### Crystals that contain silicon, calculated phonon-limited resistivity at 300 K and density

12 crystals that contain silicon. Columns: phonon-limited resistivity at 300 K and density. Values calculated with PBEsol, run in the unnamed plane-wave code. Note on mean atomic mass: derived from the formula only.

```
crystal	structure	resistivity from phonons at 300 K (μΩ cm)	density (g/cm³)	mean atomic mass (u)
BaAuSi2Ge	I4mm	17.2	7.40	92.6
LuRu2Si2	I4/mmm	16.6	9.06	86.7
Zr3WSi2	Fmm2	35.0	8.19	85.6
TiWSi2Ge2	P4mm	18.2	8.34	72.2
NbW2Si6	C222	33.0	8.52	69.9
Zr2Ti2SiGe	P4mm	40.3	5.94	63.1
ZrTiSi	P-62m	36.4	5.39	55.7
NiPdSi2	Pmn2_1	13.0	6.94	55.3
TiNbWSi6	P2	32.6	6.59	54.8
Zr2AlSi2	Immm	21.9	5.22	53.1
VSi2	I4/mmm	10.7	4.74	35.7
Sc2AlSi2	Immm	19.3	3.35	34.6
```

The highest phonon-limited resistivity at 300 K belongs to Zr2Ti2SiGe (40.3 μΩ cm) and the lowest to VSi2 (10.7 μΩ cm). Checked mean atomic mass against phonon-limited resistivity at 300 K: no clear connection in these data.